Listed below are 8 films that contain nitrogen together with their density of states near the Fermi level and surface energy. Each value comes from a calculation with PBE in SIESTA 5.4.2.

| crystal | crystal structure | film | DOS within 0.2 eV of the Fermi level (states/eV per atom) | surface energy (J/m²) |
|---|---|---|---|---|
| Hf2TiN3(010) | Immm | 6.7 Å | 0.338 | 1.477 |
| ZrN(001) | rock salt | 11.5 Å | 0.345 | 1.453 |
| Sc2VN3(10-10) | P-3m1 | 10.7 Å | 0.405 | 2.448 |
| ZrHfNbN3(11-20) | P3m1 | 8.0 Å | 0.482 | 2.594 |
| ZrHf3CN3(11-20) | R3m | 6.5 Å | 0.489 | 3.052 |
| ZrTiInN(11-20) | P-6m2 | 4.8 Å | 0.501 | 1.671 |
| ScV2BrN2(11-20) | P-6m2 | 4.7 Å | 0.640 | 0.738 |
| NbN(10-10) | NiAs type | 5.2 Å | 0.752 | 2.242 |

The surface energy does not follow the density of states near the Fermi level in any clear way across this set.